**Computed densities of crystals of space group P6_3/mmc that contain aluminium**

Calculations with r2SCAN+D3(BJ) in the unnamed plane-wave code supplied the densities shown for the 7 crystals of space group P6_3/mmc that contain aluminium in this table. The mean atomic mass needs no calculation of this kind, since it is fixed by the formula of each crystal.

| crystal | density (g/cm³) | mean atomic mass (u) |
|---|---|---|
| AlN | 3.54 | 20 |
| AlS | 2.26 | 30 |
| AlCuO2 | 5.20 | 31 |
| Ti3AlN2 | 4.71 | 33 |
| Ti2Al | 4.21 | 41 |
| AlAgO2 | 6.37 | 42 |
| HfAl2 | 7.64 | 77 |

Sorting the table by mean atomic mass shows the density changing in the same direction in most cases, if not in all. Not every pair follows it, however. For Ti2Al the mean atomic mass is 41 u and for AlCuO2 it is 31 u, so Ti2Al has the higher mean atomic mass, but its density of 4.21 g/cm³ is lower than the 5.20 g/cm³ found for AlCuO2. The lower density of Ti2Al comes entirely from the space its atoms occupy. At 16.1 Å³ per atom, compared with 9.8 Å³ for AlCuO2, the larger volume more than offsets the heavier atoms. The highest density in the set belongs to HfAl2 (7.64 g/cm³), and the lowest belongs to AlS (2.26 g/cm³).